Values of effective electron mass, minimum direct gap and volume per atom calculated for crystals of space group Pm

The table lists the calculated effective electron mass, minimum direct gap and volume per atom of 15 crystals of space group Pm. All values were obtained with PBEsol in VASP 6.6.1.

```
crystal        electron mass (mₑ)  minimum direct gap (eV)  volume per atom (Å³)
HfSi2SnO8                    0.47                    2.301                  10.0
NaCuH2S2                     0.32                    1.499                  15.6
Si2PbN4                      0.33                    0.781                  12.2
Zn5HgSe6                     0.06                    0.586                  23.4
Mg3HgSeS3                    0.18                    1.311                  24.0
YGa2BN4                      0.22                    1.746                  11.4
CdPbTe2O6                    1.47                    1.741                  16.1
SiGeSn2O8                    0.24                    1.477                  10.4
NaLiSc2Hf4O12                1.62                    4.053                  11.6
Al2BAsN4                     1.10                    2.352                   9.5
GaInB2N4                     0.26                    0.683                  10.5
Y3Sc2B3N8                    0.44                    0.946                  13.2
Na2H2SO                      0.39                    3.113                  14.0
Zn3HgSe4                     0.05                    0.414                  23.9
Ga3AlAs4                     0.04                    0.622                  22.7
```

The minimum direct gaps and effective electron masses in the table are broadly correlated: crystals with a larger minimum direct gap mostly show a larger effective electron mass. One deviation from the trend is found when YGa2BN4 is compared with Y3Sc2B3N8: with a larger minimum direct gap (1.746 eV against 0.946 eV), YGa2BN4 nevertheless has an effective electron mass that is smaller (0.22 mₑ against 0.44 mₑ). Another deviation is observed for Na2H2SO and CdPbTe2O6. The larger minimum direct gap is obtained for Na2H2SO (3.113 eV, against 1.741 eV for CdPbTe2O6), but the effective electron mass of Na2H2SO, 0.39 mₑ, is smaller than the value of 1.47 mₑ obtained for CdPbTe2O6.